For each of 11 crystals of the CsCl type, the table shows the lattice parameter a and Fermi velocity. These are calculated values (LAK, VASP).

```
crystal  a (Å)  mean Fermi velocity (×10⁵ m/s)
TiNi      3.03                           3.585
CuW       3.04                           4.083
VRe       3.05                           4.977
AlPd      3.09                          10.844
TiPd      3.21                           3.655
NiSn      3.22                           6.058
AuW       3.24                           3.777
AgW       3.24                           4.020
ZrCu      3.31                           2.551
InPd      3.35                          10.880
YHg       3.77                           5.334
```

In this set, the lattice parameter a and the Fermi velocity seem to vary independently of each other. The 3 crystals that contain palladium have a mean Fermi velocity of 8.460 ×10⁵ m/s, the rest one of 4.298 ×10⁵ m/s.